### Data brief: surface energy, density of states near the Fermi level and work function of films with (100) faces that contain tantalum

This brief records the surface energy, density of states near the Fermi level and work function calculated for 10 films with (100) faces that contain tantalum. All values came from LDA calculations run in VASP 6.6.1.

```
crystal        crystal structure   film  surface energy (J/m²)  DOS within 0.2 eV of the Fermi level (states/eV per atom)  work function (eV)
TaW5(100)                   P2/m  8.2 Å                    4.1                                                      0.836                4.47
TaWMo(100)                  Fmm2  6.3 Å                    4.0                                                      1.329                4.32
TaW(100)                    Cmmm  8.0 Å                    3.8                                                      0.934                4.28
TaNbN2(100)                 Imm2  8.7 Å                    3.5                                                      0.531                4.50
TaNbAsP(100)                Imm2  5.0 Å                    2.9                                                      0.810                4.84
TaAl2Ni(100)               I-4m2  5.6 Å                    2.2                                                      0.705                4.54
Hf2Ta3(100)                 C2/m  6.9 Å                    2.1                                                      1.297                3.54
TiTaAl4(100)                P2/m  6.0 Å                    2.0                                                      0.579                4.41
Ta2NbAl9(100)               C2/m  6.8 Å                    1.9                                                      0.483                4.63
TiTaSi4(100)                Pmma  5.3 Å                    1.8                                                      0.414                4.79
```

In general, the work function was smaller where the density of states near the Fermi level was higher. An exception appeared between TaNbAsP(100) and TaNbN2(100). The density of states near the Fermi level was 0.810 states/eV per atom for TaNbAsP(100) and 0.531 states/eV per atom for TaNbN2(100), but the work function was 4.84 eV and 4.50 eV, so the work function of TaNbAsP(100) was larger. Averaged over the 3 crystals that contain tungsten, the density of states near the Fermi level was 1.033 states/eV per atom, against 0.688 states/eV per atom for the rest.